Using VASP at the DD-RSH-CAM level, we obtain the minimum direct gaps for 11 crystals of two elements. The table below summarizes them. A relaxation with HSE06 precedes these calculations and fixes the crystal structures. We derive the mean atomic mass from the formula alone, not from the calculations.

\begin{tabular}{lrr}
\hline
crystal & mean atomic mass (u) & minimum direct gap (eV) \\
\hline
Al4C3 (R-3m) & 21 & 3.050 \\
SrSe (CsCl type) & 83 & 2.424 \\
SnO2 (I-42d) & 50 & 6.690 \\
TiO2 (Fd-3m) & 27 & 7.563 \\
PbS2 (Fd-3m) & 90 & 1.442 \\
SiO2 (I-42d) & 20 & 11.228 \\
KO (P4\_2/mnm) & 28 & 5.826 \\
LiO (P4\_2/mnm) & 11 & 9.135 \\
BaO2 (I4/mmm) & 56 & 5.517 \\
HfO2 (Pca2\_1) & 70 & 7.339 \\
In2S3 (R-3c) & 65 & 1.686 \\
\hline
\end{tabular}

For the minimum direct gap, SiO2 marks the upper end of the table at 11.228 eV, and PbS2 marks the lower end at 1.442 eV. A larger minimum direct gap tends to go with a lower mean atomic mass in this table. Compare HfO2 with Al4C3. The minimum direct gap of HfO2 is larger (7.339 eV against 3.050 eV), while its mean atomic mass is higher (70 u against 21 u). The mean minimum direct gap is 7.614 eV among the 7 crystals that contain oxygen and 2.151 eV among the others.